The table below lists the density, mean nearest-neighbour distance and effective electron mass of 9 crystals that contain oxygen, all calculated with r2SCAN in VASP.

```json
[
  {"crystal": "NaLaZr2O6", "structure": "Imm2", "density (g/cm³)": 5.41, "mean nearest-neighbour distance (Å)": 2.149, "electron mass (mₑ)": 1.011},
  {"crystal": "ScInCdO4", "structure": "R3m", "density (g/cm³)": 5.76, "mean nearest-neighbour distance (Å)": 2.118, "electron mass (mₑ)": 0.272},
  {"crystal": "ZrO2", "structure": "Pnma", "density (g/cm³)": 3.21, "mean nearest-neighbour distance (Å)": 1.999, "electron mass (mₑ)": 1.156},
  {"crystal": "ZnCr4CoO8", "structure": "F-43m", "density (g/cm³)": 5.25, "mean nearest-neighbour distance (Å)": 1.979, "electron mass (mₑ)": 1.855},
  {"crystal": "MgIn2GeO6", "structure": "P-6m2", "density (g/cm³)": 5.94, "mean nearest-neighbour distance (Å)": 1.955, "electron mass (mₑ)": 0.198},
  {"crystal": "ZnO", "structure": "P4_2/mnm", "density (g/cm³)": 5.44, "mean nearest-neighbour distance (Å)": 1.943, "electron mass (mₑ)": 0.202},
  {"crystal": "HfZn2SiO6", "structure": "P2_1/c", "density (g/cm³)": 7.43, "mean nearest-neighbour distance (Å)": 1.867, "electron mass (mₑ)": 0.361},
  {"crystal": "VCu3O4", "structure": "I-42m", "density (g/cm³)": 5.50, "mean nearest-neighbour distance (Å)": 1.863, "electron mass (mₑ)": 0.593},
  {"crystal": "WSO6", "structure": "Cmmm", "density (g/cm³)": 5.44, "mean nearest-neighbour distance (Å)": 1.687, "electron mass (mₑ)": 0.553}
]
```

Of all the crystals here, ZnCr4CoO8 has the largest effective electron mass (1.855 mₑ) and MgIn2GeO6 the smallest (0.198 mₑ). The density generally moves against the effective electron mass. Crystals with a larger effective electron mass mostly show a lower density, even if not all of them do. The trend does not hold for HfZn2SiO6 and ZnO. With 0.361 mₑ against 0.202 mₑ, HfZn2SiO6 is the one whose effective electron mass is larger, but its density is higher (7.43 g/cm³ against 5.44 g/cm³).